The table lists the Young's modulus, Grüneisen parameter and Fermi velocity of 7 crystals of two elements, calculated with PBEsol in VASP 6.6.1.

| crystal | Young's modulus (GPa) | Grüneisen parameter at 300 K | mean Fermi velocity (×10⁵ m/s) |
|---|---|---|---|
| CaLa (P4/mmm) | 30.4 | 0.426 | 3.2 |
| ZrAl (P4/mmm) | 149.8 | 1.478 | 4.9 |
| TaW3 (Cmmm) | 347.2 | 1.643 | 7.5 |
| TaW2 (Fmmm) | 312.0 | 1.643 | 7.9 |
| VPd2 (Immm) | 242.2 | 2.187 | 4.0 |
| LuTl3 (Cu3Au type) | 45.8 | 2.200 | 7.6 |
| MgPt (WC type) | 116.0 | 2.372 | 8.1 |

A larger Grüneisen parameter tended to go with a higher Fermi velocity. Against this, VPd2 had a larger Grüneisen parameter than TaW3 (2.187 and 1.643), while its Fermi velocity was lower (4.0 ×10⁵ m/s and 7.5 ×10⁵ m/s). Of all entries, MgPt gave the largest Grüneisen parameter (2.372) and CaLa the smallest (0.426). VPd2 and LuTl3 had nearly the same Grüneisen parameter (2.187 and 2.200) but clearly different Fermi velocities (4.0 ×10⁵ m/s and 7.6 ×10⁵ m/s).